In this experiment 7 films that contain oxygen were calculated with MACE-MPA-0 in MACE 0.3.16, and their surface energy and mean nearest-neighbour distance are set out below.

```
crystal	crystal structure	film	surface energy (J/m²)	mean nearest-neighbour distance (Å)
RhIrO4(100)	Cmmm	12.8 Å	1.3	1.9683
AlPO4(100)	I-4	7.6 Å	1.1	1.5704
LaScO3(001)	Pnma	11.3 Å	1.1	2.1318
NbNO(001)	P2_1/c	5.1 Å	1.1	1.9091
Cd2SnO4(010)	Pbam	14.9 Å	0.8	2.1430
ZnO(001)	rock salt	4.3 Å	0.6	2.1675
CuBiTeO(100)	P4/nmm	8.0 Å	0.3	2.3552
```

- Of the crystals in the table, CuBiTeO(100) has the largest mean nearest-neighbour distance, at 2.3552 Å, and AlPO4(100) the smallest, at 1.5704 Å.
- The mean nearest-neighbour distance and the surface energy broadly run against each other: crystals whose mean nearest-neighbour distance is larger mostly have a lower surface energy.
- An exception is RhIrO4(100): its mean nearest-neighbour distance is larger than that of AlPO4(100) (1.9683 Å against 1.5704 Å), yet its surface energy is higher (1.3 J/m² against 1.1 J/m²).